# Films that contain gallium: band gap and surface energy

The table lists the band gap and surface energy of 15 films that contain gallium, calculated with PBE in VASP.

```
crystal	crystal structure	film	band gap (eV)	surface energy (J/m²)
GaRu2P(001)	P2_1	9.7 Å	0.0	1.638
MnGa(110)	P4/mmm	11.5 Å	0.0	1.383
ZrGa2(010)	Cmmm	19.5 Å	0.0	1.175
Al3Ga(010)	C2/m	8.8 Å	0.0	0.839
LaGaO3(11-20)	R-3c	5.6 Å	2.9	0.785
Ga5AsP4(11-20)	R3m	7.9 Å	1.2	0.677
GaAlAs2(100)	P-4m2	18.3 Å	0.9	0.643
Al2Ga3As5(100)	Imm2	8.1 Å	1.1	0.624
AlGaTlP3(010)	Imm2	4.0 Å	1.4	0.500
AlGa2SbAs2(100)	I-4m2	4.2 Å	1.0	0.442
GaIn2Sb2As(010)	Cm	6.7 Å	0.4	0.421
GaCuSeS(010)	Cc	11.7 Å	1.0	0.336
GaSb(001)	Pa-3	7.5 Å	0.4	0.311
Ga2S3(11-20)	R-3c	9.3 Å	0.7	0.296
GaSe(10-10)	NiAs type	6.5 Å	0.0	0.262
```

The surface energy does not follow the band gap in any clear way for these crystals. A mean surface energy of 0.391 J/m² is found for the 3 crystals that contain antimony, against 0.763 J/m² for all other entries. Among these crystals, the surface energy is highest for GaRu2P(001) and lowest for GaSe(10-10), at 1.638 J/m² and 0.262 J/m² respectively.